This table gives the net spin moments per atom of 9 crystals that contain tellurium. The figures were calculated, using LDA within VASP 6.6.1. The mean atomic mass in the table is not a calculated result. It follows directly from the chemical formula.

```
crystal        structure  mean atomic mass (u)  net moment per atom (μB)
MnHg2Te3              Cm                   140                      0.00
CeTe           CsCl type                   134                      0.58
VGaAg2Te4            I-4                   106                      0.25
VTe2           CdI2 type                   102                      0.00
Re2TeS3             P3m1                    99                      0.00
Cr5Te8              C2/m                    99                      0.63
MnZnTe2             Pnnm                    94                      0.68
Cr3Ag3Te3Se2S         Cm                    88                      0.75
CrAgTeS              R3m                    80                      0.74
```

As a general trend, a crystal with a higher mean atomic mass tends to have a smaller net spin moment per atom. One case running against this is CeTe, whose mean atomic mass (134 u) exceeds that of Re2TeS3 (99 u) while its net spin moment per atom (0.58 μB) is larger than that of Re2TeS3 (0.00 μB).